Table of electron affinity, minimum direct gap and ionisation energy for films that contain silicon

Please find below the electron affinity, minimum direct gap and ionisation energy of 12 films that contain silicon, which I calculated with HSE06@PBE in GPAW. For the structures themselves, I relied on an earlier relaxation with PBEsol.

```
crystal         crystal structure              film  electron affinity (eV)  minimum direct gap (eV)  ionisation energy (eV)
SiGe4(100)                   C2/m  11.5 Å, H-capped                   3.328                     1.75                     4.9
SiSn(11-20)                  P3m1   6.4 Å, H-capped                   3.028                     2.04                     5.1
Si5Ge(100)                  I-4m2   7.8 Å, H-capped                   3.186                     1.88                     5.1
SiC(110)              zinc blende   9.3 Å, H-capped                   2.729                     2.98                     5.7
MgSiP2(010)                Pna2_1            12.1 Å                   3.689                     2.54                     6.1
ZnSiN2(11-20)                 R3m             6.1 Å                   3.809                     2.86                     6.6
SiGeN2O(001)                 P2_1            14.4 Å                   3.231                     4.49                     7.5
Y2Si2O7(110)                 C2/m            16.1 Å                   1.719                     5.98                     7.7
LaNbSi2O8(100)              I-4m2             6.9 Å                   3.822                     4.69                     8.4
LaTaSi2O8(100)              I-4m2             6.9 Å                   3.334                     5.22                     8.4
SnSiO4(100)               P-42_1m             6.7 Å                   5.395                     3.65                     9.0
SiGeO4(100)                  Cmmm            12.1 Å                   4.647                     4.80                     9.4
```

At 9.4 eV, the ionisation energy of SiGeO4(100) is the highest in the table. That of SiGe4(100), at 4.9 eV, is the lowest. Crystals with a higher ionisation energy tend, on the whole, to have a larger minimum direct gap as well. An exception can be seen in SnSiO4(100), whose ionisation energy (9.0 eV) is higher than that of Y2Si2O7(110) (7.7 eV), while its minimum direct gap (3.65 eV) is smaller than that of Y2Si2O7(110) (5.98 eV).